**Computed elastic constant C11 and maximum zone-centre phonon frequency without LO shift of selected crystals that contain zirconium**

For 7 crystals that contain zirconium, the elastic constant C11 and maximum zone-centre phonon frequency without LO shift were computed with PET-MAD-S 1.6, using UPET. The results are given in the table. Whether all of these crystals can be made is not something these calculations show, and some of them exist only on paper.

```json
[
  {"crystal": "Zr2CuAuSi4 (P-4m2)", "C11 (GPa)": 213, "max. phonon at Γ, no LO shift (cm⁻¹)": 343},
  {"crystal": "K2ZrWS6 (P4/mmm)", "C11 (GPa)": 175, "max. phonon at Γ, no LO shift (cm⁻¹)": 416},
  {"crystal": "Zr5CN4 (R-3m)", "C11 (GPa)": 396, "max. phonon at Γ, no LO shift (cm⁻¹)": 554},
  {"crystal": "ZrHfTi2N4 (R-3m)", "C11 (GPa)": 403, "max. phonon at Γ, no LO shift (cm⁻¹)": 555},
  {"crystal": "ZrTaNb2N4 (P-6m2)", "C11 (GPa)": 480, "max. phonon at Γ, no LO shift (cm⁻¹)": 682},
  {"crystal": "Zr2SiN4 (I-42d)", "C11 (GPa)": 270, "max. phonon at Γ, no LO shift (cm⁻¹)": 839},
  {"crystal": "YZrHCl (R3m)", "C11 (GPa)": 111, "max. phonon at Γ, no LO shift (cm⁻¹)": 1096}
]
```

ZrTaNb2N4 has the highest elastic constant C11 in the table (480 GPa), and YZrHCl the lowest (111 GPa). We see no clear trend connecting the maximum zone-centre phonon frequency without LO shift to the elastic constant C11 here. The mean elastic constant C11 is 387 GPa for the 4 crystals that contain nitrogen and 166 GPa for all others.